Band gaps for a set of crystals of four elements

Calculations with VASP at the SCAN level furnish the band gaps of the 10 crystals of four elements collected in the following table. All structures had been relaxed beforehand at the PBE level. It should be borne in mind that the mean atomic mass follows from the formula rather than from the calculations.

| crystal | band gap (eV) | mean atomic mass (u) |
|---|---|---|
| Al2SbAs2P (Imm2) | 0.0 | 59.42 |
| NbRuPb2O6 (P4/mmm) | 0.0 | 70.44 |
| MnFeNi3Pd3 (P-4m2) | 0.0 | 75.77 |
| CdPb3Te2S2 (P4/mmm) | 0.0 | 131.67 |
| TaWCN (Pmm2) | 0.0 | 97.70 |
| YGeSbS4 (I-4m2) | 0.2 | 58.79 |
| RbTiCuN2 (P-4m2) | 0.9 | 44.98 |
| Ga7InAs3P5 (Cm) | 1.0 | 61.41 |
| Li2Al2Se3S (Pm) | 1.5 | 42.10 |
| SiGeSN2 (Cm) | 3.3 | 32.16 |

If one separates the 3 crystals that contain nitrogen from the others, the mean band gap is 1.4 eV in the first group and 0.4 eV in the second. Taken as a whole, the table shows the mean atomic mass decreasing as the band gap increases, albeit not in every case. Compare Ga7InAs3P5 with YGeSbS4: the band gap is larger for Ga7InAs3P5 (1.0 eV, against 0.2 eV), whereas the mean atomic mass is higher (61.41 u, against 58.79 u).

Calculations of this kind do not reveal whether all of these crystals can actually be made, and some of them exist only on paper.